### Mean nearest-neighbour distance, density and formation energy of crystals that contain vanadium

This entry holds the mean nearest-neighbour distance, density and formation energy of 13 crystals that contain vanadium, as calculated with PBE in the unnamed plane-wave code. The mean atomic mass is fixed by the formula and is not an output of the calculations.

```
crystal            mean nearest-neighbour distance (Å)  density (g/cm³)  mean atomic mass (u)  formation energy (eV/atom)
LaGdV2O6 (P4/mmm)                                2.090             7.07                    49                      -2.786
YZr2V (P3m1)                                     2.982             5.79                    81                       0.281
TaVO5 (Pm)                                       1.823             5.73                    45                      -2.470
ZrTi2VO8 (C222)                                  1.951             4.14                    30                      -2.907
V2MnCoP2 (R3m)                                   2.296             5.98                    46                      -0.665
VP2O7 (P2_1)                                     1.573             2.85                    22                      -2.195
ZrNb2V2N5 (Imm2)                                 2.107             7.19                    45                      -1.079
VAg3O4 (I-42m)                                   1.968             5.78                    55                      -1.082
ZrVRu (P-62m)                                    2.607             7.97                    81                      -0.169
HfVN2 (Ama2)                                     2.149            10.36                    64                      -1.231
SrVCdO4 (I4mm)                                   2.054             5.87                    45                      -2.104
Ti4V2MoN7 (R3m)                                  2.095             6.15                    35                      -1.274
VCoRuSi6 (P3m1)                                  2.372             4.87                    42                      -0.273
```

In most pairs of crystals, the one with the higher formation energy also has the larger mean nearest-neighbour distance. VP2O7 and LaGdV2O6 go against this tendency. VP2O7 has the higher formation energy (-2.195 eV/atom against -2.786 eV/atom), yet its mean nearest-neighbour distance is smaller (1.573 Å against 2.090 Å).